## The maximum gap near the Fermi level and maximum atomic spin moment of point defects in crystals that contain fluorine from calculation

For each of 7 point defects in crystals that contain fluorine, we calculated the maximum gap near the Fermi level and maximum atomic spin moment with WC, using SIESTA, and the results are collected in the table below.

<table>
<tr><th>crystal</th><th>crystal structure</th><th>defect</th><th>max. gap near the Fermi level (eV)</th><th>max. spin moment of an atom (μB)</th></tr>
<tr><td>NiSnF6</td><td>R-3</td><td>In-doped, cell of 32 atoms</td><td>1.133</td><td>1.8</td></tr>
<tr><td>LiAsF6</td><td>R-3</td><td>Si-doped, cell of 32 atoms</td><td>4.662</td><td>0.2</td></tr>
<tr><td>H4NF</td><td>P6_3mc</td><td>Si-doped, cell of 36 atoms</td><td>5.405</td><td>0.1</td></tr>
<tr><td>CaHF</td><td>half-Heusler</td><td>Y-doped, cell of 24 atoms</td><td>3.958</td><td>0.3</td></tr>
<tr><td>InBF4</td><td>Pnma</td><td>F vacancy (site 1 of 3), cell of 23 atoms</td><td>1.984</td><td>0.4</td></tr>
<tr><td>CaF2</td><td>fluorite</td><td>Ca vacancy, cell of 23 atoms</td><td>7.569</td><td>0.2</td></tr>
<tr><td>CdF2</td><td>fluorite</td><td>Cd vacancy, cell of 23 atoms</td><td>3.434</td><td>0.2</td></tr>
</table>

A larger maximum atomic spin moment and a smaller maximum gap near the Fermi level tend to go together in these crystals, even if not every crystal fits the pattern. One exception is worth pointing out: Y-doped CaHF has a larger maximum atomic spin moment than the Cd vacancy in CdF2 (0.3 μB against 0.2 μB), but its maximum gap near the Fermi level is larger, 3.958 eV compared with 3.434 eV. In-doped NiSnF6 stands out with the largest maximum atomic spin moment in the table (1.8 μB), while the smallest maximum atomic spin moment belongs to Si-doped H4NF (0.1 μB).